I ran 6 elemental crystals through VASP 6.6.1 at the BEEF-vdW level. The table gives their Fermi velocity, density of states near the Fermi level and density.

```
crystal,mean Fermi velocity (×10⁵ m/s),DOS within 0.2 eV of the Fermi level (states/eV per atom),density (g/cm³)
Pd (fcc),2.62,2.4,11.207
Pt (fcc),3.83,2.0,20.332
Ta (bcc),5.73,1.4,16.373
Ru (hcp),6.08,0.9,12.078
Al (fcc),14.80,0.4,2.754
Al (hcp),14.96,0.4,2.731
```

- Of all these crystals, Pt has the highest density and Al (hcp) the lowest. The values are 20.332 g/cm³ and 2.731 g/cm³.
- If you sort by density, the Fermi velocity mostly drops as you go. A higher density tends to mean a lower Fermi velocity.
- It doesn't hold for every pair. Ta has a density of 16.373 g/cm³ and Pd one of 11.207 g/cm³. Still, the Fermi velocity of Ta (5.73 ×10⁵ m/s) is higher than that of Pd (2.62 ×10⁵ m/s).